### Exercise: lattice parameter b, volume per atom and density of states near the Fermi level for a set of crystals of space group C2/m that contain carbon

The values in the table were not taken from experiment but calculated with PBEsol in GPAW: they gave the lattice parameter b, volume per atom and density of states near the Fermi level of 15 crystals of space group C2/m that contain carbon. We obtained the mean atomic mass from the formula of each crystal, not from the calculations.

```
crystal      mean atomic mass (u)  b (Å)  volume per atom (Å³)  DOS within 0.2 eV of the Fermi level (states/eV per atom)
ZrTiC2                         41  3.183                11.354                                                      0.153
ZrTiMo2C4                      47  3.084                10.642                                                      0.337
HfTiNb2C4                      58  3.149                11.053                                                      0.315
HfNb2MoC4                      64  3.145                11.037                                                      0.417
TiTa2VC4                       64  3.077                10.214                                                      0.413
ZrTiW2C4                       69  3.093                10.681                                                      0.313
Ta2VMoC4                       70  3.083                10.261                                                      0.381
Ti2Ta3C5                       70  4.398                10.586                                                      0.299
HfTaNb2C4                      74  3.168                11.258                                                      0.313
TaNbC2                         74  3.141                10.966                                                      0.348
Hf4TiC5                        82  3.230                11.873                                                      0.143
Ta2Nb2Mo2C3                    86  3.081                13.200                                                      0.372
HfTa2W2C5                      97  3.122                10.889                                                      0.327
TaWC2                          97  3.102                10.630                                                      0.344
TaWSiC                        101  3.087                12.870                                                      0.401
```

At one end of the range stood HfNb2MoC4, with a density of states near the Fermi level of 0.417 states/eV per atom, the highest density of states near the Fermi level in the table. At the other end stood Hf4TiC5, with 0.143 states/eV per atom. On the whole, the lattice parameter b was smaller where the density of states near the Fermi level was higher. One exception was HfNb2MoC4. Its density of states near the Fermi level of 0.417 states/eV per atom was higher than the 0.337 states/eV per atom of ZrTiMo2C4, but its lattice parameter b of 3.145 Å was larger than the 3.084 Å of ZrTiMo2C4.